**Crystals of space group P-3m1 compared by mean nearest-neighbour distance, effective hole mass and minimum direct gap**

The table lists the mean nearest-neighbour distance, effective hole mass and minimum direct gap of 8 crystals of space group P-3m1, calculated with r2SCAN in the unnamed code.

\begin{tabular}{lrrr}
\hline
crystal & mean nearest-neighbour distance (Å) & hole mass (mₑ) & minimum direct gap (eV) \\
\hline
Hf2GeN4 & 1.92 & 0.895 & 0.93 \\
CdPb2SeS2 & 2.90 & 0.479 & 1.11 \\
GaInN2 & 2.07 & 0.629 & 1.11 \\
Ti3SnPb2O9 & 2.12 & 0.450 & 1.63 \\
Mg2PbSe2S & 2.77 & 0.388 & 2.17 \\
Hf2GeO6 & 2.08 & 1.027 & 2.80 \\
LaAl2BiO6 & 1.96 & 1.999 & 3.00 \\
HfTiO4 & 1.85 & 1.454 & 4.01 \\
\hline
\end{tabular}

Crystals with a larger mean nearest-neighbour distance mostly have a smaller effective hole mass. Compare CdPb2SeS2 with Ti3SnPb2O9: the mean nearest-neighbour distance is 2.90 Å for CdPb2SeS2 and 2.12 Å for Ti3SnPb2O9, while the effective hole mass is 0.479 mₑ and 0.450 mₑ. So the crystal with the larger mean nearest-neighbour distance here has the larger effective hole mass. The mean nearest-neighbour distance ranges from 1.85 Å for HfTiO4 to 2.90 Å for CdPb2SeS2.